Listed below are the density of states near the Fermi level, work function and maximum atomic spin moment of 6 films with (111) faces. The numbers come from calculations with LDA as the method and CP2K 2026.2 as the code. Lattice and atomic positions were taken from an earlier relaxation carried out with PBEsol.

```json
[
  {"crystal": "Fe3Ge(111)", "crystal structure": "Cu3Au type", "film": "8.3 Å", "DOS within 0.2 eV of the Fermi level (states/eV per atom)": 0.716, "work function (eV)": 4.6, "max. spin moment of an atom (μB)": 2.4},
  {"crystal": "Fe3Ni(111)", "crystal structure": "Cu3Au type", "film": "4.0 Å", "DOS within 0.2 eV of the Fermi level (states/eV per atom)": 1.105, "work function (eV)": 4.7, "max. spin moment of an atom (μB)": 2.8},
  {"crystal": "AlFe3(111)", "crystal structure": "Cu3Au type", "film": "6.2 Å", "DOS within 0.2 eV of the Fermi level (states/eV per atom)": 1.074, "work function (eV)": 4.9, "max. spin moment of an atom (μB)": 2.5},
  {"crystal": "MnNi3(111)", "crystal structure": "Cu3Au type", "film": "8.1 Å", "DOS within 0.2 eV of the Fermi level (states/eV per atom)": 1.122, "work function (eV)": 4.9, "max. spin moment of an atom (μB)": 3.8},
  {"crystal": "Co(111)", "crystal structure": "fcc", "film": "12.0 Å", "DOS within 0.2 eV of the Fermi level (states/eV per atom)": 0.928, "work function (eV)": 4.9, "max. spin moment of an atom (μB)": 1.7},
  {"crystal": "FeNi3(111)", "crystal structure": "Cu3Au type", "film": "4.0 Å", "DOS within 0.2 eV of the Fermi level (states/eV per atom)": 1.220, "work function (eV)": 5.1, "max. spin moment of an atom (μB)": 3.0}
]
```

The maximum atomic spin moment and the density of states near the Fermi level move mostly in the same direction: a larger maximum atomic spin moment usually goes with a higher density of states near the Fermi level. The maximum atomic spin moment of Fe3Ge(111) is larger than that of Co(111), 2.4 μB compared with 1.7 μB, and still its density of states near the Fermi level is lower: 0.716 states/eV per atom for Fe3Ge(111), 0.928 states/eV per atom for Co(111).

Of all crystals in the table, MnNi3(111) has the largest maximum atomic spin moment, at 3.8 μB, and Co(111) the smallest, at 1.7 μB. Splitting the table into the 3 crystals that contain nickel and the rest gives mean maximum atomic spin moment values of 3.2 μB and 2.2 μB.